Here are 12 films that contain tungsten, each with its mean nearest-neighbour distance, work function and density of states near the Fermi level as calculated with PBEsol in the unnamed plane-wave code.

```
crystal             crystal structure                    film  mean nearest-neighbour distance (Å)  work function (eV)  DOS within 0.2 eV of the Fermi level (states/eV per atom)
TiW(010)                         Cmmm                   4.5 Å                                2.601                 4.7                                                        1.6
HfWN2(11-20)                    P-6m2                   7.3 Å                                2.105                 4.3                                                        0.6
TaNb2Ru4W(010)                      –  12 Å, W at the surface                                2.591                 4.9                                                        0.8
Ta10NiRuW8(110)                     –  9 Å, Ni at the surface                                2.672                 4.8                                                        0.8
WP2(010)                         C2/m                   6.3 Å                                2.370                 4.9                                                        0.6
WMo(010)                         Cmmm                   4.4 Å                                2.572                 4.6                                                        1.0
TiWC2(11-20)                     R-3m                   4.6 Å                                2.079                 4.3                                                        0.5
TaWMoP3(11-20)                   P3m1                   6.5 Å                                2.405                 4.5                                                        0.9
WMoC(11-20)                      P3m1                   7.6 Å                                2.060                 4.2                                                        0.7
Hf2Ti3W5C10(11-20)                  –  8 Å, Hf at the surface                                2.086                 4.1                                                        0.5
RuW(11-20)                       R-3m                   5.5 Å                                2.591                 4.5                                                        1.1
TaWSi4(010)                      Cmmm                  11.9 Å                                2.559                 4.3                                                        0.4
```

By mean nearest-neighbour distance, Ta10NiRuW8(110) comes out on top with 2.672 Å and WMoC(11-20) at the bottom with 2.060 Å. There is a clear tendency here. Where the work function is larger, the mean nearest-neighbour distance is usually larger too. WP2(010) and RuW(11-20) run the other way. The work function of WP2(010), at 4.9 eV, is larger than the 4.5 eV of RuW(11-20), yet the mean nearest-neighbour distance of WP2(010) is smaller, at 2.370 Å against 2.591 Å.